**Results for crystals that contain silicon: formation energy, mean nearest-neighbour distance and density**

Here we turn to 9 crystals that contain silicon. Their formation energy, mean nearest-neighbour distance and density, as listed in the table, come from calculations with r2SCAN performed in VASP 6.6.1. The column for mean atomic mass stands apart from the others, being derived from the formula rather than calculated.

| crystal | structure | formation energy (eV/atom) | mean nearest-neighbour distance (Å) | density (g/cm³) | mean atomic mass (u) |
|---|---|---|---|---|---|
| W2Si3Ge | Cm | -0.179 | 2.599 | 10.50 | 87.4 |
| GaSiO3 | P-31m | -2.490 | 1.804 | 4.22 | 29.2 |
| Zn2Cu4SiGeSe8 | Amm2 | -0.462 | 2.374 | 5.41 | 69.8 |
| ZrV2Si6 | C222 | -0.401 | 2.512 | 4.80 | 40.2 |
| NbWSi2Ge2 | Amm2 | -0.198 | 2.668 | 8.95 | 79.7 |
| Ru2SiGe | P3m1 | -0.411 | 2.537 | 9.65 | 75.7 |
| Ru2W3Si10 | C2/m | -0.278 | 2.500 | 8.63 | 69.0 |
| Si4Se7S | C2 | -0.534 | 2.252 | 3.72 | 58.1 |
| Ti3TaSi4Ge4 | C2 | -0.418 | 2.547 | 6.72 | 60.6 |

The largest mean nearest-neighbour distance in the table, 2.668 Å, belongs to NbWSi2Ge2, whereas GaSiO3 has the smallest, 1.804 Å. Crystals with a higher formation energy tend to have a larger mean nearest-neighbour distance as well. Counter to this trend, the formation energy of Ru2W3Si10 (-0.278 eV/atom) is higher than that of Ti3TaSi4Ge4 (-0.418 eV/atom), and yet the mean nearest-neighbour distance of Ru2W3Si10 (2.500 Å) is smaller than that of Ti3TaSi4Ge4 (2.547 Å).